Below are the distance to the site's neighbours, density of states near the Fermi level and change in volume per atom of 14 point defects in crystals that contain copper, as calculated using PBEsol in VASP 6.6.1.

```
crystal     crystal structure                                                             defect  mean distance to neighbours (Å)  DOS within 0.4 eV of the Fermi level (states/eV per atom)  change in volume (%)
CuS                  P6_3/mmc                                                           4.17% Ag                             2.32                                                       0.31                 1.010
CuPdP                   P-62m                                                            11.1% S                             2.50                                                       0.41                 0.611
Ca2Cu6P5               I4/mmm                                                             10% Te                             2.71                                                       0.31                 6.927
LaCuSi               P6_3/mmc                                         Pb-doped, cell of 24 atoms                             2.63                                                       0.61                 2.674
TiAlCu2               Heusler                                                              25% V                             2.57                                                       0.55                -0.868
Co5Cu                   P-62m                                                           16.7% Ni                             2.44                                                       0.89                -0.199
Ga2Cu                  P4/mmm                                         Ni-doped, cell of 24 atoms                             2.62                                                       0.27                -0.799
Al4Cu                  I4/mmm                                                             25% Ge                             2.81                                                       0.39                 3.184
CuPt                     R-3m                                         Ag-doped, cell of 32 atoms                             2.69                                                       0.50                 0.323
Cu3SbS4                 I-42m                                         Pd-doped, cell of 32 atoms                             2.33                                                       0.40                 0.863
LuCu5                   I-4m2  Zr-doped, −2% biaxial strain in the (001) plane, cell of 24 atoms                             2.84                                                       0.46                -0.604
Cu                        fcc                                          W-doped, cell of 27 atoms                             2.56                                                       0.47                 2.102
TiCu4As2P2             P4/mmm                                         Ge-doped, cell of 36 atoms                             2.61                                                       0.54                 0.918
Co2Cu                   P-3m1                                         Zn-doped, cell of 27 atoms                             2.50                                                       0.88                 0.709
```

For this set of crystals, knowing the change in volume per atom gives little guide to the density of states near the Fermi level.